### Maximum shift of a host atom, defect formation energy and outward shift of the neighbours across point defects in crystals that contain titanium

Here are 7 point defects in crystals that contain titanium, each with its maximum shift of a host atom, defect formation energy and outward shift of the neighbours as calculated with SevenNet-l3i5 in SevenNet.

| crystal | crystal structure | defect | max. shift of a host atom (Å) | defect formation energy (eV) | mean outward shift of neighbours (Å) |
|---|---|---|---|---|---|
| Li2TiF6 | P4_2/mnm | F vacancy (site 2 of 2), cell of 35 atoms | 0.4 | 4.4 | 0.26 |
| TiO2 | Pbcn | Ti vacancy, cell of 23 atoms | 0.3 | 5.6 | 0.12 |
| BaSrTi2O6 | Cm | Ti vacancy (site 1 of 2), cell of 29 atoms | 0.3 | 13.9 | 0.16 |
| TiNb3N4 | P-6m2 | Nb vacancy (site 2 of 2), cell of 31 atoms | 0.2 | 3.5 | 0.10 |
| HfTi2TaSi8 | Pm | Hf-on-Ti antisite (site 2 of 2), cell of 24 atoms | 0.1 | 0.0 | 0.05 |
| Hf4TiN5 | I4/mmm | N vacancy (next to 6 Hf), cell of 49 atoms | 0.0 | 3.1 | -0.02 |
| TiAlCo2 | P4/mmm | Al-on-Ti antisite, cell of 32 atoms | 0.0 | -0.6 | -0.01 |

As a rule, a larger maximum shift of a host atom comes with a higher defect formation energy here, with some exceptions. The tendency does not hold for the F vacancy in Li2TiF6 and the Ti vacancy in BaSrTi2O6. With 0.4 Å, the F vacancy in Li2TiF6 has a larger maximum shift of a host atom than the Ti vacancy in BaSrTi2O6 (0.3 Å), while its defect formation energy, 4.4 eV, is lower than that of the Ti vacancy in BaSrTi2O6 (13.9 eV). The highest defect formation energy belongs to the Ti vacancy in BaSrTi2O6 (13.9 eV), the lowest defect formation energy to the Al-on-Ti antisite in TiAlCo2 (-0.6 eV). These energies are for neutral defects, taking the pure elements as the source and sink of atoms.